I ran PBE calculations in Quantum ESPRESSO for 17 crystals of space group Pmm2 that contain oxygen, and the table gives the band gap and formation energy that came out of them. Unlike the other columns, the mean atomic mass follows from the formula alone.

| crystal | band gap (eV) | mean atomic mass (u) | formation energy (eV/atom) |
|---|---|---|---|
| Ca2ZrTiO6 | 3.05 | 32 | −3.13 |
| Ca2TiSnO6 | 2.69 | 34 | −2.59 |
| GeSn3O8 | 0.48 | 46 | −1.53 |
| SrTi2PbO6 | 2.26 | 49 | −2.74 |
| Sr2CdGeO5 | 0.00 | 49 | −1.86 |
| KInSO | 0.19 | 50 | −1.11 |
| BaTi2PbO6 | 2.15 | 54 | −2.71 |
| MgCd2SnO4 | 0.92 | 54 | −1.41 |
| BaSrHfTiO6 | 2.53 | 55 | −3.21 |
| Ba3HfTi2O9 | 2.18 | 55 | −3.17 |
| NbAlPb2O6 | 1.85 | 63 | −2.12 |
| Hf3NbO8 | 0.00 | 63 | −3.16 |
| RbYSeO | 0.81 | 67 | −1.98 |
| CsYSO | 1.49 | 67 | −2.05 |
| BaSn2PbO6 | 0.60 | 68 | −1.71 |
| BaSrHfPbO6 | 1.37 | 71 | −2.44 |
| RbLaSeO | 1.13 | 80 | −1.99 |

On the whole, the formation energy is lower where the band gap is larger, though not in every case. The tendency does not hold for CsYSO and Hf3NbO8. The band gap of CsYSO is 1.49 eV and that of Hf3NbO8 is 0.00 eV, but the formation energy of CsYSO, −2.05 eV/atom, is higher than the −3.16 eV/atom of Hf3NbO8. If I take the 6 crystals that contain titanium, their band gaps average 2.48 eV. For the rest of the table the average is 0.80 eV.